# Calculated densities for crystals of space group C2/m

PBEsol calculations in the unnamed plane-wave code gave the densities listed here for 9 crystals of space group C2/m. The mean atomic mass was derived from the formula alone.

```
crystal  density (g/cm³)  mean atomic mass (u)
Au                  19.2                 197.0
W                   18.2                 183.8
WSe2                 9.3                 113.9
Sn                   7.5                 118.7
V2H                  6.1                  34.3
As2Se3               5.6                  77.4
GeAs                 5.5                  73.8
SiC                  3.4                  20.0
Sr                   2.8                  87.6
```

In most pairs of crystals, the one with the higher mean atomic mass also had the higher density. Against this tendency, Sr had a higher mean atomic mass than V2H (87.6 u and 34.3 u) but a lower density (2.8 g/cm³ and 6.1 g/cm³). The lower density of Sr compared with V2H, despite its heavier atoms, came from the volume per atom: 51.5 Å³ for Sr against 9.3 Å³ for V2H. Density is mean atomic mass over volume per atom, so the extra volume outweighed the heavier atoms. At the top of the range in density stood Au with 19.2 g/cm³, and at the bottom Sr with 2.8 g/cm³.